Here you will find 9 sheets that contain sulfur with their electron affinity, ionisation energy and band gap, each value calculated using PBE0@PBE as implemented in GPAW. Be aware that the structures were not relaxed with the same method. The relaxation was done earlier with PBE+D3(BJ).

| crystal | form | electron affinity (eV) | ionisation energy (eV) | band gap (eV) |
|---|---|---|---|---|
| WS2 | 4 layers | 3.5 | 5.65 | 2.2 |
| PtSnS4 | single layer | 4.3 | 7.08 | 2.7 |
| Hf2Se3S | 2 layers | 4.5 | 6.38 | 1.9 |
| ZrHf3S8 | single layer | 4.5 | 7.26 | 2.8 |
| Hf3Se2S4 | 2 layers | 4.5 | 6.66 | 2.2 |
| HfS2 | 4 layers | 4.6 | 7.20 | 2.6 |
| SnS2 | single layer | 4.6 | 7.69 | 3.1 |
| TaIrS4 | single layer | 4.7 | 6.65 | 2.0 |
| GeSnS4 | 3 layers | 5.1 | 7.38 | 2.3 |

Of all entries, SnS2 has the highest ionisation energy (7.69 eV) and WS2 has the lowest ionisation energy (5.65 eV). As a rough rule in this set, the higher the ionisation energy, the larger the band gap, with some pairs breaking the pattern. A case that breaks the pattern is GeSnS4. Its ionisation energy of 7.38 eV is higher than the 7.08 eV of PtSnS4, and yet its band gap, at 2.3 eV, is smaller than the 2.7 eV of PtSnS4. The 3 crystals that contain tin have a mean ionisation energy of 7.38 eV. The others average 6.63 eV.